## Results for films that contain scandium: band gap and ionisation energy

Calculations with HSEsol in VASP 6.6.1 provided the band gap and ionisation energy of the 19 films that contain scandium collected in the following table. The atomic positions and cell shapes were taken from earlier relaxations carried out with PBEsol.

```
crystal,crystal structure,film,band gap (eV),ionisation energy (eV)
ScInN2(110),P4/mmm,9.1 Å,0.94,4.34
Sc2GeTe2Se2(100),Imm2,8.4 Å,1.00,4.81
Sc2Ga3N5(110),–,"8 Å, Sc at the surface",1.53,3.49
Sc5Al5In10Sb4N16(010),–,"8 Å, Sb at the surface",1.62,5.88
ScInCu2O4(010),C2/m,4.9 Å,1.82,5.13
ScInSO(11-20),–,"7 Å, O at the surface",1.85,4.82
Sc5Al5In10As4N16(010),–,"8 Å, As at the surface",1.88,6.11
YSc2InN4(100),I-4m2,11.6 Å,1.93,4.33
ScCuS2(11-20),P3m1,5.6 Å,1.94,5.63
Sc2InCu3O6(11-20),–,"10 Å, In at the surface",2.03,5.09
ScAlIn2N4(010),–,"8 Å, N at the surface",2.21,5.60
ScAlN2(110),P4/mmm,10.7 Å,2.43,4.34
CuScO2(11-20),–,"10 Å, Sc at the surface",3.57,4.99
Sc2AlCu3O6(11-20),–,"10 Å, Al at the surface",3.59,6.05
Sc2BiBrO4(101),P4/mmm,10.8 Å,3.76,6.30
Sc2BiSBrO3(101),–,"7 Å, S at the surface",3.90,7.22
Y6Sc3Al3S4O14(11-20),–,"8 Å, S at the surface",4.43,7.97
Y2ScAlO6(11-20),–,"8 Å, O at the surface",5.17,7.17
ScTaO4(010),P2/c,11.4 Å,5.58,8.16
```

In general, the ionisation energy tends to be higher where the band gap is larger. One deviation concerns ScAlN2(110) and Sc5Al5In10Sb4N16(010). The band gap is larger for ScAlN2(110), at 2.43 eV against 1.62 eV, but the ionisation energy of ScAlN2(110), 4.34 eV, is lower than that of Sc5Al5In10Sb4N16(010), 5.88 eV. Taken as a group, the 10 crystals that contain oxygen reach a mean ionisation energy of 6.29 eV. The mean for the rest of the table is 4.95 eV. The values of the ionisation energy span the interval between 3.49 eV, found for Sc2Ga3N5(110), and 8.16 eV, found for ScTaO4(010).